# Crystals that contain lithium: band gaps

The following table gives the band gaps of 8 crystals that contain lithium, as calculated with revPBE+D3(BJ) in VASP 6.6.1. The crystal structures had been relaxed beforehand with PBEsol. The mean atomic mass given in the table was not a result of the calculations but followed directly from the chemical formula.

```
crystal            mean atomic mass (u)  band gap (eV)
Li2AlAuAs2 (R3m)                   64.6          0.000
LiLaGa6 (P4/mmm)                   70.5          0.000
NaLiMgGeO4 (C2/m)                  23.9          3.257
Li4PCl (R-3m)                      15.7          0.942
NaLiMgGeO4 (Cm)                    23.9          3.242
CaLiGaAs2 (P3m1)                   53.3          0.000
Li2MgGeO4 (C2/m)                   21.9          3.648
Li2Au5 (C2/m)                     142.7          0.000
```

On the whole, the mean atomic mass decreased as the band gap increased, so that crystals with a larger band gap mostly had a lower mean atomic mass. A comparison of NaLiMgGeO4 (C2/m) and Li4PCl gave a contrary result: NaLiMgGeO4 (C2/m) had a larger band gap (3.257 eV, against 0.942 eV for Li4PCl), but its mean atomic mass was higher (23.9 u, against 15.7 u). Among the crystals in the table, 3 contain germanium. Their mean band gap was 3.382 eV, while that of the others was 0.188 eV.